# Scandium vacancies: outward shift of the neighbours, maximum shift of a host atom and defect formation energy

The outward shift of the neighbours, maximum shift of a host atom and defect formation energy given here for 10 scandium vacancies are computed values. They come from PBEsol calculations carried out with VASP.

```
crystal,crystal structure,defect,mean outward shift of neighbours (Å),max. shift of a host atom (Å),defect formation energy (eV)
LiScO2,I4_1/amd,"Sc vacancy, cell of 31 atoms",0.111,0.289,13.566
ScAlGa2O6,R3,"Sc vacancy, cell of 39 atoms",0.120,0.343,12.992
YSc4N5,C2/m,"Sc vacancy (site 1 of 2), cell of 29 atoms",0.178,0.228,9.546
ScInN2,P-3m1,"Sc vacancy (site 1 of 2), cell of 35 atoms",0.159,0.173,9.230
Sc5Al2N7,C2/m,"Sc vacancy (site 2 of 3), cell of 41 atoms",0.113,0.165,9.117
ScAlN2,R-3m,"Sc vacancy, cell of 27 atoms",0.085,0.090,8.762
MgSc2Se4,spinel,"Sc vacancy, cell of 27 atoms",0.140,0.782,6.656
LaScIr4,F-43m,"Sc vacancy, cell of 23 atoms",0.017,0.308,3.049
ScZrCu2,P4/mmm,"Sc vacancy, cell of 31 atoms",0.130,0.164,2.272
ScIr2,cubic Laves,"Sc vacancy, cell of 23 atoms",-0.040,0.266,1.993
```

The maximum shift of a host atom of the Sc vacancy in MgSc2Se4 is the largest in this set, at 0.782 Å. At the other end, the Sc vacancy in ScAlN2 has a maximum shift of a host atom of 0.090 Å. The data give no sign of a systematic connection between maximum shift of a host atom and defect formation energy. Splitting the table helps here. The 4 crystals that contain nitrogen average 0.164 Å in maximum shift of a host atom, and the rest average 0.359 Å. The Sc vacancy in Sc5Al2N7 and the Sc vacancy in ScZrCu2 are almost equal in maximum shift of a host atom. They are far apart in defect formation energy: 9.117 eV against 2.272 eV. Their values of maximum shift of a host atom are 0.165 Å and 0.164 Å. The defects considered here carry no charge. Atoms removed or added are exchanged with the pure elements.